## Crystals of space group Fmmm: minimum optical phonon frequency, density and Debye temperature

The table lists the minimum optical phonon frequency, density and Debye temperature of 15 crystals of space group Fmmm, calculated with MACE-MPA-0 in MACE 0.3.16.

```
crystal    min. optical phonon at Γ (cm⁻¹)  density (g/cm³)  elastic Debye temperature (K)
NbMo2                               140.85            9.588                            401
CoNiB                               124.50            8.193                            588
FeCo7Ni8                            110.67            8.832                            531
CoMo2                                96.89            9.969                            343
Ta2VAl9                              87.03            6.046                            546
ScTaFe                               82.86            9.398                            257
Ta2Al9W                              70.82            7.295                            506
HfTaSi                               70.08           12.372                            342
MnSnBi                               63.42            9.483                            216
FeNi8Pt7                             60.53           14.851                            340
AlW2                                 59.49           14.141                            326
Hf2W                                 40.98           15.152                            192
AgW2                                 33.80           16.024                            212
CsSnPbCl5                           −60.20            3.953                            120
Ti4Si3Ge                            −77.56            4.851                            402
```

NbMo2 has the highest minimum optical phonon frequency in the table, 140.85 cm⁻¹, and Ti4Si3Ge has the lowest minimum optical phonon frequency, −77.56 cm⁻¹. Crystals with a higher Debye temperature mostly have a higher minimum optical phonon frequency as well. The tendency does not hold for Ti4Si3Ge and ScTaFe. Although Ti4Si3Ge has a higher Debye temperature (402 K against 257 K), its minimum optical phonon frequency of −77.56 cm⁻¹ is lower than the 82.86 cm⁻¹ of ScTaFe. Read a negative phonon frequency in this table as an imaginary one. An imaginary frequency means that this form of the structure is not stable.